# Computed values of gap between filled and empty levels, maximum shift of a host atom, outward shift of the neighbours and defect formation energy for point defects in crystals that contain selenium

Listed below are 12 point defects in crystals that contain selenium with their gap between filled and empty levels, maximum shift of a host atom, outward shift of the neighbours and defect formation energy, as computed with r2SCAN in VASP 6.6.1.

| crystal | crystal structure | defect | gap between filled and empty levels (eV) | max. shift of a host atom (Å) | mean outward shift of neighbours (Å) | defect formation energy (eV) |
|---|---|---|---|---|---|---|
| Hg6Te3Se2S | P3m1 | Se vacancy (site 2 of 2), cell of 35 atoms | 0.000 | 2.14 | -0.03 | 1.28 |
| Mg5ZnCdSe7 | Imm2 | Se vacancy (site 2 of 7), cell of 27 atoms | 1.200 | 1.13 | -0.26 | 3.09 |
| SnPbSeS | Pmm2 | S vacancy, cell of 31 atoms | 0.175 | 0.72 | -0.14 | 1.67 |
| Cd3TeSeS | P3m1 | Te vacancy (site 2 of 2), cell of 35 atoms | 0.565 | 0.70 | -0.38 | 2.27 |
| Ge2SnTe2Se | P3m1 | Te vacancy (6-fold site), cell of 23 atoms | 0.364 | 0.55 | -0.08 | 1.88 |
| CdHgTeSe | Pmm2 | Te-on-Hg antisite, cell of 32 atoms | 0.344 | 0.45 | 0.09 | 1.83 |
| GaInSeS | – | Se vacancy, sheet, cell of 35 atoms | 0.958 | 0.28 | -0.23 | 3.27 |
| ZrSnSe2S2 | Cm | S-on-Sn antisite, cell of 24 atoms | 0.227 | 0.25 | -0.05 | 2.65 |
| Cd3Hg3Se5S | P3m1 | S-on-Hg antisite (site 2 of 3), cell of 36 atoms | 0.560 | 0.24 | -0.05 | 2.23 |
| Sn2Pb3Te4Se | R3m | Pb vacancy (site 2 of 3), cell of 29 atoms | 0.000 | 0.18 | 0.10 | 1.56 |
| ZrSeO | P4/nmm | Se vacancy, cell of 23 atoms | 0.258 | 0.12 | -0.04 | 2.89 |
| TaCu3Se4 | P-43m | Cu vacancy, cell of 31 atoms | 0.000 | 0.05 | 0.02 | 1.07 |

A larger gap between filled and empty levels tends to accompany a smaller outward shift of the neighbours, though not in every case. Although the Te-on-Hg antisite in CdHgTeSe has a larger gap between filled and empty levels than the S vacancy in SnPbSeS (0.344 eV and 0.175 eV), its outward shift of the neighbours of 0.09 Å is larger than the -0.14 Å of the S vacancy in SnPbSeS. The Te vacancy in Cd3TeSeS and the S-on-Hg antisite in Cd3Hg3Se5S differ little in gap between filled and empty levels, 0.565 eV compared with 0.560 eV, but considerably in outward shift of the neighbours, -0.38 Å compared with -0.05 Å.